Below are calculated values of mean nearest-neighbour distance and formation energy for 8 crystals that contain phosphorus. The calculations used PBEsol in the unnamed plane-wave code. Unlike the other columns, the mean atomic mass follows directly from the formula.

```
crystal	structure	mean nearest-neighbour distance (Å)	mean atomic mass (u)	formation energy (eV/atom)
Ga10Sb7As2P	Pm	2.53	86.52	-0.148
TaWMoP3	P3m1	2.46	92.28	-0.750
GaIn3P4	P-43m	2.44	67.26	-0.244
Al6SbAsP4	Cm	2.40	40.21	-0.453
LiVAlP3	Ama2	2.33	29.63	-0.266
Ga5As2P2N	R3m	2.26	57.44	-0.223
Al3GaInBP6	Cm	2.25	38.51	-0.328
B2PN	Pmn2_1	1.67	16.65	-0.395
```

The mean nearest-neighbour distance ranges from 1.67 Å for B2PN to 2.53 Å for Ga10Sb7As2P. The mean nearest-neighbour distance and the mean atomic mass tend to rise together. Some crystals do not follow this. Compare Ga10Sb7As2P with TaWMoP3. The mean nearest-neighbour distance of Ga10Sb7As2P is larger, at 2.53 Å versus 2.46 Å. Its mean atomic mass, at 86.52 u versus 92.28 u, is lower all the same.